So far, 8 crystals of space group Im-3m have been calculated with PBE in VASP 6.6.1, and their formation energy, net spin moment per atom and volume per atom are listed in the table. The column of mean atomic masses follows from each formula and needs no calculation. Usually, PBE overestimates volumes slightly compared with measurements, so the densities come out slightly low. From calculations of this kind alone, it cannot be said whether every one of these crystals can be made. Some exist only on paper.

| crystal | formation energy (eV/atom) | mean atomic mass (u) | net moment per atom (μB) | volume per atom (Å³) |
|---|---|---|---|---|
| Lu3Ni6Si2 | -0.70 | 84.84 | 0.000 | 14.7 |
| Ti4Co6IrGe6 | -0.52 | 69.00 | 0.000 | 13.6 |
| Cr4Ir7Si6 | -0.41 | 101.30 | 0.729 | 14.4 |
| Cr4Ir7Ge6 | -0.15 | 117.02 | 0.801 | 15.3 |
| Y4FePb12 | -0.14 | 170.46 | 0.150 | 28.8 |
| La4Ni6RhSb6 | -0.61 | 102.43 | 0.000 | 20.6 |
| Lu4Fe6OsGe6 | -0.43 | 97.70 | 0.459 | 15.6 |
| Cr4Ir7Sn6 | 0.07 | 133.28 | 0.824 | 17.8 |

Ranked by volume per atom, Y4FePb12 stands at the top with 28.8 Å³ and Ti4Co6IrGe6 at the bottom with 13.6 Å³. With some exceptions, the crystals whose volume per atom is larger also show a higher mean atomic mass. The trend does not hold for Lu3Ni6Si2 and Cr4Ir7Si6. Although Lu3Ni6Si2 has the larger volume per atom (14.7 Å³ against 14.4 Å³), its mean atomic mass is lower: 84.84 u against 101.30 u.